The table lists the densities of states near the Fermi level of 12 crystals that contain nitrogen, calculated with r2SCAN in VASP 6.6.1. The crystal structures were relaxed with PBEsol beforehand. The column of mean atomic mass is taken from the formula of each crystal.

| crystal | structure | DOS within 0.2 eV of the Fermi level (states/eV per atom) | mean atomic mass (u) |
|---|---|---|---|
| LaTaZn2N4 | I-4m2 | 0.013 | 63 |
| Zr2AlN3 | I4/mmm | 0.187 | 42 |
| ZrHfNbN3 | Imm2 | 0.308 | 67 |
| Nb6CN2 | P312 | 0.310 | 66 |
| Hf2MoCN2 | P3m1 | 0.333 | 82 |
| Zr4In2CN | P-3m1 | 0.339 | 78 |
| Ti4Ga2CN | P-3m1 | 0.399 | 45 |
| Ti2NbMoN4 | P4/mmm | 0.520 | 43 |
| CrW3MoN5 | P3m1 | 0.557 | 77 |
| NbMoN | P3m1 | 0.593 | 68 |
| Fe4N | P-43m | 0.765 | 47 |
| RuN | P-62m | 0.900 | 58 |

No clear link between the mean atomic mass and the density of states near the Fermi level appears in these data. Of the crystals listed, RuN has the highest density of states near the Fermi level, at 0.900 states/eV per atom, and LaTaZn2N4 the lowest, at 0.013 states/eV per atom.

The calculations do not establish that each of these crystals can be made, and some exist only on paper.